The workflow computed densities of states near the Fermi level for 12 crystals that contain cobalt. It used LDA as the method and GPAW as the program. The results are collected in the following table. The structures used here come from a prior relaxation with PBE. The mean atomic mass is not a calculated result. It follows directly from the chemical formula.

```
crystal           mean atomic mass (u)  DOS within 0.2 eV of the Fermi level (states/eV per atom)
Co3Au5 (P4mm)                    145.2                                                      1.035
Co3PtTe4 (P2/m)                  110.3                                                      0.915
TaCo5IrMo (Amm2)                  95.5                                                      0.968
Co4GePb (P-6m2)                   85.9                                                      1.685
Co6WMo (P-6m2)                    79.2                                                      0.927
CoMoGe (P-62m)                    75.8                                                      1.429
AlCoMo (P31m)                     60.6                                                      0.858
Al4CoPt (I422)                    60.3                                                      0.556
CoNi2IrSi4 (Pm)                   60.1                                                      0.368
Co9Cu (Amm2)                      59.4                                                      0.823
TiAlCoRh (P4mm)                   59.2                                                      0.637
Fe3Co (P4/mmm)                    56.6                                                      0.656
```

Of all crystals in the table, Co4GePb has the highest density of states near the Fermi level, with 1.685 states/eV per atom. CoNi2IrSi4 has the lowest, with 0.368 states/eV per atom. As a rule, the mean atomic mass is higher in crystals whose density of states near the Fermi level is higher. Compare CoMoGe with Co3PtTe4. The density of states near the Fermi level is 1.429 states/eV per atom for CoMoGe and 0.915 states/eV per atom for Co3PtTe4, so it is higher for CoMoGe. The mean atomic mass is 75.8 u for CoMoGe and 110.3 u for Co3PtTe4, which is lower for CoMoGe.